The minimum direct gap, energy above the bulk and mean nearest-neighbour distance shown here for 13 sheets that contain sulfur come from rev-vdW-DF2 calculations run in VASP.

```
crystal	form	minimum direct gap (eV)	energy above the bulk (J/m²)	mean nearest-neighbour distance (Å)
Sb4Se3S3	single layer	1.12	0.53	2.581
GeBiSbS4	single layer	1.09	0.30	2.678
MoS2	4 layers	1.69	0.38	2.409
WMoSe2S2	2 layers	0.95	0.41	2.455
GaS	3 layers	1.76	0.27	2.351
SnSO4	single layer	4.41	0.64	1.605
Ga4TeSeS2	2 layers	0.85	0.27	2.447
Bi2S2O	single layer	0.97	0.60	2.510
GeSnTeS	2 layers	0.26	0.51	2.658
W3MoSeS7	2 layers	1.46	0.38	2.423
SnSeS	5 layers	0.60	0.31	2.655
SnSb2Te2S2	single layer	0.50	0.40	2.885
Sc2Ge2S5	single layer	1.06	0.29	2.598
```

In this table, the energy above the bulk and the mean nearest-neighbour distance don't seem to be related in any clear way.